### Computed values of transverse speed of sound and Young's modulus for crystals of space group P-3m1 that contain oxygen

Below are 18 crystals of space group P-3m1 that contain oxygen with their transverse speed of sound and Young's modulus. All values are calculated, with PBEsol in VASP.

| crystal | transverse speed of sound (km/s) | Young's modulus (GPa) |
|---|---|---|
| Bi2SO2 | 2.238 | 116.2 |
| Mg4ZnCdO6 | 4.167 | 225.4 |
| Lu2O3 | 2.168 | 134.6 |
| Rb2BaMgP2O8 | 2.968 | 101.4 |
| Ba3HfSn2O9 | 3.602 | 246.2 |
| ScAl2InO6 | 4.483 | 251.2 |
| YAl2InO6 | 4.117 | 228.9 |
| LaScAl2O6 | 3.852 | 185.2 |
| Gd2O3 | 2.372 | 131.7 |
| Sr3HfTi2O9 | 4.250 | 273.0 |
| CsAu3O2 | 0.700 | 10.9 |
| Sc2GaInO6 | 2.958 | 121.8 |
| Sr3ZrTi2O9 | 4.476 | 262.4 |
| Th2ZrO6 | 3.251 | 250.8 |
| ScGa2InO6 | 3.718 | 212.8 |
| ScInCu2O4 | 2.738 | 113.6 |
| Al2GaInO6 | 4.181 | 246.1 |
| Ti2O3 | 2.917 | 92.8 |

I find that a higher transverse speed of sound usually goes with a higher Young's modulus here. One deviation concerns Rb2BaMgP2O8 and Lu2O3: with 2.968 km/s against 2.168 km/s, Rb2BaMgP2O8 has the higher transverse speed of sound, yet its Young's modulus, 101.4 GPa, is lower than the 134.6 GPa of Lu2O3. Separating out the 4 crystals that contain aluminium gives a mean transverse speed of sound of 4.158 km/s for them and 3.037 km/s for the rest.